# Computed mean nearest-neighbour distance, bulk modulus, density and Poisson's ratio in crystals that contain tellurium

The table below lists the mean nearest-neighbour distance, bulk modulus, density and Poisson's ratio of 12 crystals that contain tellurium, all calculated with PBE+D3(BJ) in CP2K 2026.2.

| crystal | structure | mean nearest-neighbour distance (Å) | bulk modulus (GPa) | density (g/cm³) | Poisson's ratio |
|---|---|---|---|---|---|
| Tl2Te5 | I4/m | 2.9483 | 21.21 | 7.2 | 0.2293 |
| LiAgTe | half-Heusler | 2.8180 | 45.34 | 5.8 | 0.3671 |
| Bi2TeO2 | I4/mmm | 2.5765 | 77.07 | 9.4 | 0.2814 |
| Ga2TeSe | P-3m1 | 2.5172 | 29.44 | 5.2 | 0.2306 |
| LiInTe2 | I-42d | 2.7204 | 29.75 | 4.9 | 0.3156 |
| Cd4TeSe3 | P-43m | 2.6901 | 46.43 | 5.5 | 0.3731 |
| Cd4TeSe2S | P3m1 | 2.6439 | 47.33 | 5.4 | 0.3951 |
| CdTe | zinc blende | 2.8374 | 39.59 | 5.7 | 0.3604 |
| InTe | R3m | 2.8330 | 24.57 | 5.7 | 0.2637 |
| Cs5KTe2H2 | I4/mmm | 3.0949 | 13.10 | 4.1 | 0.1906 |
| Cd4Te3Se | P-43m | 2.7427 | 41.63 | 5.6 | 0.3677 |
| Cd6Te4SeS | P3 | 2.6825 | 44.90 | 5.6 | 0.3659 |

On the whole, the bulk modulus is higher where the Poisson's ratio is higher, although the trend is not strict. Not every pair follows this pattern. Although Cd4Te3Se has a higher Poisson's ratio than Bi2TeO2, 0.3677 versus 0.2814, its bulk modulus of 41.63 GPa is lower than that of Bi2TeO2, which is 77.07 GPa. The mean Poisson's ratio is 0.3724 among the 5 crystals that contain cadmium and 0.2683 among the remaining ones. The highest Poisson's ratio in the table belongs to Cd4TeSe2S (0.3951), and the lowest to Cs5KTe2H2 (0.1906).